The table lists 17 crystals of space group P3m1 that contain tin together with their density of states near the Fermi level, lattice parameter a and density, calculated with r2SCAN+D3(BJ) in VASP. The column of mean atomic masses does not derive from the calculations. It follows from the composition given by the formula.

```
crystal	DOS within 0.2 eV of the Fermi level (states/eV per atom)	a (Å)	density (g/cm³)	mean atomic mass (u)
ZrTaSnSe6	0.29	3.70	6.5	96.08
Ta2SnSe4S2	0.53	3.49	6.9	95.62
TaSn2SeS5	0.24	3.59	5.5	73.07
HfTaSnS6	0.25	3.55	5.8	74.50
NbSnSe2S2	0.39	3.53	5.4	72.28
PtSnTe4	0.33	4.08	8.0	137.36
ZrHfSnTe6	0.21	4.02	6.7	128.22
ReSnSeS3	0.36	3.45	6.4	80.01
WSnTeS3	0.53	3.50	6.6	87.72
SnTeS	0.22	3.88	5.6	92.79
ReSnSe2S2	0.35	3.49	6.8	87.83
Sn2TeSe3	0.49	3.89	6.2	100.32
NbSn2SeS5	0.27	3.60	4.7	63.29
Si4GeSn3	0.02	4.16	4.4	67.64
TaSnS4	0.32	3.52	5.6	71.32
Si2Ge5Sn	0.06	4.02	4.8	67.25
NbSnS4	0.38	3.52	4.4	56.64
```

The largest lattice parameter a in the table belongs to Si4GeSn3, with 4.16 Å, and the smallest to ReSnSeS3, with 3.45 Å. The density of states near the Fermi level and the lattice parameter a tend to move in opposite directions across the table. A counterexample is provided by Sn2TeSe3 and TaSnS4. The density of states near the Fermi level is 0.49 states/eV per atom for Sn2TeSe3 and 0.32 states/eV per atom for TaSnS4, so that of Sn2TeSe3 is higher. The lattice parameter a is 3.89 Å for Sn2TeSe3 and 3.52 Å for TaSnS4, so that of Sn2TeSe3 is larger. The mean lattice parameter a is 3.56 Å over the 11 crystals that contain sulfur and 3.98 Å over the remaining ones.